Here are 7 films with (100) faces, and for each one we've got the density of states near the Fermi level and work function, computed with PBEsol using CP2K 2026.2. The structures themselves were relaxed beforehand with PBE.

<table>
<tr><th>crystal</th><th>crystal structure</th><th>film</th><th>DOS within 0.2 eV of the Fermi level (states/eV per atom)</th><th>work function (eV)</th></tr>
<tr><td>TaMoN(100)</td><td>P4/nmm</td><td>6.2 Å</td><td>0.7</td><td>3.95</td></tr>
<tr><td>Hf2CN(100)</td><td>C2/m</td><td>9.7 Å</td><td>0.4</td><td>3.29</td></tr>
<tr><td>CoPtSiGe(100)</td><td>P2_1</td><td>4.8 Å</td><td>0.9</td><td>4.86</td></tr>
<tr><td>Ni2SiGe(100)</td><td>Pmn2_1</td><td>8.5 Å</td><td>0.5</td><td>4.80</td></tr>
<tr><td>Co2ReWP2(100)</td><td>Pmn2_1</td><td>3.8 Å</td><td>1.1</td><td>5.10</td></tr>
<tr><td>WMoSi4(100)</td><td>C2/m</td><td>11.8 Å</td><td>0.4</td><td>4.58</td></tr>
<tr><td>Zr2HfN3(100)</td><td>C2/m</td><td>20.6 Å</td><td>0.3</td><td>2.49</td></tr>
</table>

There's a general trend here: the larger the work function, the higher the density of states near the Fermi level, more or less. Ni2SiGe(100) and TaMoN(100) don't follow the trend. The work function of Ni2SiGe(100) is 4.80 eV, that of TaMoN(100) 3.95 eV, yet Ni2SiGe(100) has the lower density of states near the Fermi level: 0.5 states/eV per atom against 0.7 states/eV per atom. The range of density of states near the Fermi level runs from 0.3 states/eV per atom for Zr2HfN3(100) up to 1.1 states/eV per atom for Co2ReWP2(100).